### Survey of formation energy, band gap and effective hole mass across crystals of four elements

For 9 crystals of four elements, the formation energy, band gap and effective hole mass were calculated with PBE+D3(BJ) using GPAW, and the results are collected in the table below.

```
crystal,structure,formation energy (eV/atom),band gap (eV),hole mass (mₑ)
Al3Ga5Se6S2,P3m1,-0.63,1.001,0.366
Ga5InTe5Se,Cm,-0.34,0.524,0.335
NaLiNb2Br12,Pc,-1.27,1.445,1.917
ZrGePb2O6,Amm2,-1.97,2.114,0.535
Al2Ga3As4P,Cm,-0.37,1.228,0.172
SrCa2SnF8,P4mm,-3.32,3.787,1.687
ZrTi3N4Cl4,Cmm2,-1.67,0.835,0.392
AlGa2InS4,P3m1,-0.73,1.050,0.530
GeSn3Se4S4,P3m1,-0.39,0.483,0.811
```

As a rule, though not without exceptions, the crystals with a larger band gap are those with a lower formation energy. One departure from the trend involves Al2Ga3As4P and ZrTi3N4Cl4. The band gap is 1.228 eV for Al2Ga3As4P and 0.835 eV for ZrTi3N4Cl4, whereas the formation energy is -0.37 eV/atom and -1.67 eV/atom respectively, so the formation energy of Al2Ga3As4P is higher despite its larger band gap. The band gap ranges from 0.483 eV for GeSn3Se4S4 up to 3.787 eV for SrCa2SnF8. It is usual for PBE+D3(BJ) to give band gaps below the measured values.